Below are the ionisation energy, band gap and electron affinity of 15 films with (010) faces, obtained from HSE06 calculations in VASP. All structures were first relaxed with PBEsol and then used for these calculations.

| crystal | crystal structure | film | ionisation energy (eV) | band gap (eV) | electron affinity (eV) |
|---|---|---|---|---|---|
| CdBiBrO2(010) | P2_1/m | 6.3 Å | 6.67 | 4.064 | 2.6 |
| ZnGeN2(010) | Pna2_1 | 6.4 Å | 6.77 | 2.836 | 3.9 |
| AlAgSeS(010) | Cc | 8.2 Å | 6.43 | 2.838 | 3.6 |
| Ga2HgSe2(010) | – | 9 Å, Se at the surface | 5.25 | 1.398 | 3.8 |
| HfSnS3(010) | Pnma | 5.5 Å | 6.28 | 2.389 | 3.9 |
| LaYSc2O6(010) | Cm | 3.5 Å | 6.15 | 4.238 | 1.9 |
| SiGe(010) | Imm2 | 19.4 Å, H-capped | 4.65 | 0.976 | 3.7 |
| Al2InP3(010) | Imm2 | 5.9 Å | 6.00 | 0.981 | 5.0 |
| Al2O3(010) | Pbcn | 9.6 Å | 7.56 | 4.168 | 3.4 |
| Ge5Te2Se2S(010) | Cm | 4.0 Å | 5.23 | 1.403 | 3.8 |
| ZrHfS4(010) | P2_1/m | 7.5 Å | 6.00 | 1.937 | 4.1 |
| Si2P2S(010) | Cmc2_1 | 12.5 Å | 6.02 | 1.940 | 4.1 |
| Ge2SnTe2Se(010) | Cm | 6.3 Å | 4.78 | 0.602 | 4.2 |
| In3Sb2As(010) | Imm2 | 20.3 Å | 4.92 | 0.810 | 4.1 |
| PtI2(010) | P2_1/c | 12.8 Å | 6.09 | 1.118 | 5.0 |

At the top of the band gap scale stands LaYSc2O6(010) with 4.238 eV, at the bottom Ge2SnTe2Se(010) with 0.602 eV. Ordered by band gap, the crystals fall roughly into the same order of ionisation energy. The trend does not hold for LaYSc2O6(010) relative to ZnGeN2(010). The band gap is larger for LaYSc2O6(010) (4.238 eV) than for ZnGeN2(010) (2.836 eV), while the ionisation energy is lower for LaYSc2O6(010) (6.15 eV) than for ZnGeN2(010) (6.77 eV).